## Crystals that contain oxygen, elastic constant C44, elastic constant C13 and transverse speed of sound

The table lists elastic constant C44, elastic constant C13 and transverse speed of sound for 9 crystals that contain oxygen, all computed with PBEsol in the unnamed code.

| crystal | structure | C44 (GPa) | C13 (GPa) | transverse speed of sound (km/s) |
|---|---|---|---|---|
| Li2TaNbO6 | R-3 | 110.65 | 102 | 4.1 |
| HfTiZn2O6 | R3 | 74.76 | 136 | 3.3 |
| BPO4 | I-4 | 62.17 | 44 | 4.7 |
| ScGa3O6 | R-3 | 60.14 | 87 | 3.9 |
| CaPbO3 | R-3 | 46.67 | 71 | 2.6 |
| Lu2CdSiO6 | R-3 | 43.88 | 64 | 2.6 |
| MgZnO2 | P3m1 | 43.19 | 98 | 3.2 |
| ZnO | P4_2/mnm | 31.93 | 122 | 2.5 |
| SnSb2O6 | R3 | 27.39 | 3 | 1.8 |

Where the transverse speed of sound is higher, the elastic constant C44 is mostly higher as well. One exception is MgZnO2. Its transverse speed of sound is higher than that of CaPbO3 (3.2 km/s vs 2.6 km/s), but its elastic constant C44 is lower (43.19 GPa vs 46.67 GPa). The transverse speed of sound ranges from 1.8 km/s for SnSb2O6 to 4.7 km/s for BPO4.